We look at 11 films with (001) faces in this table. The minimum direct gap, ionisation energy and electron affinity were calculated with AM05, using SIESTA 5.4.2.

| crystal | crystal structure | film | minimum direct gap (eV) | ionisation energy (eV) | electron affinity (eV) |
|---|---|---|---|---|---|
| Sn(001) | diamond | 11.6 Å, H-capped | 0.440 | 4.665 | 4.2 |
| Ta2ZnO6(001) | P4_2/mnm | 4.6 Å | 0.711 | 7.873 | 7.2 |
| Si(001) | diamond | 8.2 Å, H-capped | 1.430 | 5.082 | 3.7 |
| Zn3SbP5(001) | – | 14 Å, Sb at the surface | 1.801 | 4.067 | 2.8 |
| ZnP2(001) | – | 14 Å, P at the surface | 1.905 | 4.772 | 3.2 |
| AgAsO2(001) | C2 | 12.6 Å | 2.449 | 5.044 | 2.7 |
| ZrHfO4(001) | P2_1 | 10.5 Å | 2.783 | 3.504 | 0.7 |
| MgS(001) | rock salt | 10.4 Å | 3.205 | 5.405 | 2.6 |
| YNbO4(001) | P2/c | 7.9 Å | 3.565 | 6.925 | 3.5 |
| RbReO4(001) | I4_1/a | 9.7 Å | 4.237 | 7.331 | 3.1 |
| PbF2(001) | Pnma | 7.8 Å | 4.593 | 6.400 | 2.0 |

The electron affinity and the minimum direct gap mostly move in opposite directions here. Where the electron affinity is larger, the minimum direct gap is usually smaller. Take YNbO4(001) and Zn3SbP5(001). The electron affinity of YNbO4(001) is larger, 3.5 eV against 2.8 eV. But its minimum direct gap is larger, 3.565 eV against 1.801 eV. Also look at RbReO4(001) and ZrHfO4(001). With 3.1 eV, RbReO4(001) has a larger electron affinity than ZrHfO4(001), which has 0.7 eV. The minimum direct gap does not follow. It is 4.237 eV for RbReO4(001) and 2.783 eV for ZrHfO4(001). So the minimum direct gap of RbReO4(001) is larger. The 3 crystals that contain zinc have a mean electron affinity of 4.4 eV. For the others the mean is 2.8 eV.